Listed below are the maximum atomic spin moment, mean nearest-neighbour distance and formation energy of 9 crystals of two elements. All values were calculated with optB88-vdW using VASP 6.6.1.

```
crystal,max. spin moment of an atom (μB),mean nearest-neighbour distance (Å),formation energy (eV/atom)
MnAs (zinc blende),3.428,2.427,0.2114
MnAs (NiAs type),2.759,2.512,-0.2061
Fe3As (Pm-3n),2.314,2.374,0.0019
MnAs (Pnma),1.897,2.359,-0.2389
CoMo (CsCl type),1.434,2.594,0.2647
AlCo3 (Cu3Au type),1.282,2.519,-0.1898
Ti3Ag5 (Amm2),1.096,2.834,0.0963
TiCu3 (Cu3Au type),0.744,2.671,0.1096
LaNi5 (P6/mmm),0.312,2.524,-0.3230
```

The maximum atomic spin moment ranges from 0.312 μB for LaNi5 to 3.428 μB for MnAs (zinc blende). A tendency is seen for the mean nearest-neighbour distance to be smaller in crystals whose maximum atomic spin moment is larger. An exception is MnAs (zinc blende): its maximum atomic spin moment is larger than that of MnAs (Pnma) (3.428 μB against 1.897 μB), yet its mean nearest-neighbour distance is larger (2.427 Å against 2.359 Å). Averaged over the 4 crystals that contain arsenic, the maximum atomic spin moment is 2.599 μB. Over the other crystals it is 0.974 μB.